Calculated density, mean nearest-neighbour distance and formation energy for crystals that contain silicon

The table lists the density, mean nearest-neighbour distance and formation energy of 11 crystals that contain silicon. All values were calculated with PBEsol in VASP 6.6.1.

<table>
<tr><th>crystal</th><th>structure</th><th>density (g/cm³)</th><th>mean nearest-neighbour distance (Å)</th><th>formation energy (eV/atom)</th></tr>
<tr><td>BaCaCd2Si2</td><td>Pmm2</td><td>4.8</td><td>2.83</td><td>−0.301</td></tr>
<tr><td>LiLaSi</td><td>P6_3/mmc</td><td>4.3</td><td>2.81</td><td>−0.525</td></tr>
<tr><td>W2MoSi3Ge3</td><td>I4mm</td><td>10.0</td><td>2.61</td><td>−0.284</td></tr>
<tr><td>ZrHfTi4V2Si8</td><td>Cmmm</td><td>5.6</td><td>2.57</td><td>−0.517</td></tr>
<tr><td>Si3GeSn2</td><td>Cm</td><td>4.4</td><td>2.46</td><td>0.115</td></tr>
<tr><td>SiGe3</td><td>P-4m2</td><td>4.6</td><td>2.42</td><td>0.009</td></tr>
<tr><td>CoNi2PdSi8</td><td>Pmm2</td><td>5.2</td><td>2.33</td><td>−0.455</td></tr>
<tr><td>CoNiRu2Si8</td><td>P2/m</td><td>5.5</td><td>2.32</td><td>−0.432</td></tr>
<tr><td>Co6Ni2Si3Ge</td><td>Pm</td><td>8.2</td><td>2.30</td><td>−0.476</td></tr>
<tr><td>CaGaSiH</td><td>P3m1</td><td>3.5</td><td>2.07</td><td>−0.430</td></tr>
<tr><td>SrSiN2</td><td>Cmce</td><td>4.4</td><td>1.94</td><td>−1.331</td></tr>
</table>

W2MoSi3Ge3 has the highest density in the table, 10.0 g/cm³. CaGaSiH has the lowest density, 3.5 g/cm³. No consistent relation between the mean nearest-neighbour distance and the density appears in this set.

Compare CoNiRu2Si8 and Co6Ni2Si3Ge. Mean nearest-neighbour distance: 2.32 Å and 2.30 Å. Density: 5.5 g/cm³ and 8.2 g/cm³. Similar mean nearest-neighbour distance, different density. Crystals that contain germanium: 4 entries, mean density 6.8 g/cm³. All others: mean density 4.8 g/cm³. A calculated result says nothing about synthesis. Some of these crystals are known only on paper.